## Calculated maximum atomic spin moments for crystals that contain lead

We now look at 14 crystals that contain lead. Their maximum atomic spin moments, as given below, come from PBEsol calculations carried out in GPAW. Before these calculations, the structures were relaxed with a different method, PBE. The mean atomic mass is not a calculated result. It follows directly from the chemical formula.

```
crystal,structure,mean atomic mass (u),max. spin moment of an atom (μB)
MnPbS2,C2/m,82,4.1
ZrFe2PbO6,R3,51,3.7
NbFePb2O6,Amm2,66,3.6
TaFePb2O6,P4/mmm,75,3.4
MnPbS3,P6_3mc,72,2.7
Na2CoPbO4,C2/m,47,2.6
Mn2CdFe4Pb,R-3m,82,2.6
SrNbCrPbO6,F-43m,54,2.5
CoPb2TeO6,Fm-3m,70,2.5
Ba2RuPbO6,C2/m,68,1.0
YCoPb5,P4/mmm,169,1.0
TiBeCdPb2,P4/nmm,117,0.1
Co2PbCO,Fmmm,71,0.1
TiNbPb2O6,P4/mmm,65,0.0
```

For the maximum atomic spin moment, the two extremes are MnPbS2, at 4.1 μB, and TiNbPb2O6, at 0.0 μB. If we compare the maximum atomic spin moment with the mean atomic mass, no consistent pattern appears for these crystals.